### The energy above the bulk and mean nearest-neighbour distance of sheets that contain tellurium

This table gives the energy above the bulk and mean nearest-neighbour distance for 7 sheets that contain tellurium. The values come from calculations with PET-OMat-S+D3(BJ), done in UPET 0.3.1.

| crystal | form | energy above the bulk (J/m²) | mean nearest-neighbour distance (Å) |
|---|---|---|---|
| GaTlTeSe | 2 layers | 0.32 | 2.6829 |
| Bi2Sb4Te3Se6 | 2 layers | 0.38 | 2.8779 |
| Bi2Sb4Te7Se2 | single layer | 0.39 | 2.9956 |
| MoTe4Br | single layer | 0.39 | 2.7618 |
| InBi2SbTe3Se3 | single layer | 0.40 | 2.8638 |
| ZrGeTe4 | single layer | 0.53 | 2.7451 |
| WMoTe4 | single layer | 0.58 | 2.7219 |

No clear link between the mean nearest-neighbour distance and the energy above the bulk can be seen here. At the top of the range in mean nearest-neighbour distance stands Bi2Sb4Te7Se2, with 2.9956 Å. At the bottom stands GaTlTeSe, with 2.6829 Å.